Listed are 12 crystals with the cubic perovskite structure with their longitudinal speed of sound, lattice parameter a and formation energy, all computed at the SevenNet-0 level in SevenNet 0.13.0.

```
crystal  longitudinal speed of sound (km/s)  a (Å)  formation energy (eV/atom)
TaHgO3                                  4.8   4.03                      -1.909
RbCdF3                                  4.3   4.51                      -2.436
CsCdCl3                                 3.5   5.34                      -1.557
SrZrO3                                  7.3   4.20                      -3.221
CsTlI3                                  1.7   6.27                      -1.007
BaZrO3                                  6.7   4.25                      -3.269
YCuO3                                   7.0   3.78                      -1.832
CsCdBr3                                 3.0   5.62                      -1.362
BaRuO3                                  5.5   4.07                      -1.757
CsCdF3                                  4.0   4.57                      -2.437
CsCdI3                                  2.6   6.04                      -1.087
AlInO3                                  6.7   3.71                      -1.889
```

The highest formation energy belongs to CsTlI3 (-1.007 eV/atom), the lowest formation energy to BaZrO3 (-3.269 eV/atom). A higher formation energy tends to go with a lower longitudinal speed of sound. Against this, YCuO3 has a higher formation energy than CsCdF3 (-1.832 eV/atom against -2.437 eV/atom) but a higher longitudinal speed of sound (7.0 km/s against 4.0 km/s). Down the group, the formation energy increases step by step: CsCdF3 -2.437 eV/atom, CsCdCl3 -1.557 eV/atom, CsCdBr3 -1.362 eV/atom, CsCdI3 -1.087 eV/atom. Averaged over the 5 crystals that contain caesium, the formation energy is -1.490 eV/atom. Over the others it is -2.330 eV/atom.